**Calculated gap between filled and empty levels and maximum shift of a host atom of oxygen interstitials**

The table holds calculated gap between filled and empty levels and maximum shift of a host atom for 7 oxygen interstitials. The method was r2SCAN, and the program was the unnamed code.

```
crystal    crystal structure                            defect  gap between filled and empty levels (eV)  max. shift of a host atom (Å)
BaSrHf2O6               Cmmm  O interstitial, cell of 31 atoms                                      1.45                          0.532
Ga2InP3                I-4m2  O interstitial, cell of 31 atoms                                      1.51                          0.473
Al5GaP6                   Cm  O interstitial, cell of 49 atoms                                      1.97                          0.469
Ba2ZrTiO6               Pmm2  O interstitial, cell of 41 atoms                                      2.87                          0.689
NbAlO4                  Pbcn  O interstitial, cell of 49 atoms                                      3.02                          0.563
Y2CN2O2             P6_3/mmc  O interstitial, cell of 43 atoms                                      3.45                          0.964
ThNa2F6                P-62m  O interstitial, cell of 28 atoms                                      4.29                          0.939
```

The gap between filled and empty levels ranges from 1.45 eV for the O interstitial in BaSrHf2O6 to 4.29 eV for the O interstitial in ThNa2F6. The maximum shift of a host atom and the gap between filled and empty levels mostly rise together. A crystal with a larger maximum shift of a host atom usually has a larger gap between filled and empty levels. The O interstitial in BaSrHf2O6 has a larger maximum shift of a host atom than the O interstitial in Al5GaP6 (0.532 Å against 0.469 Å). Yet its gap between filled and empty levels is smaller: 1.45 eV against 1.97 eV.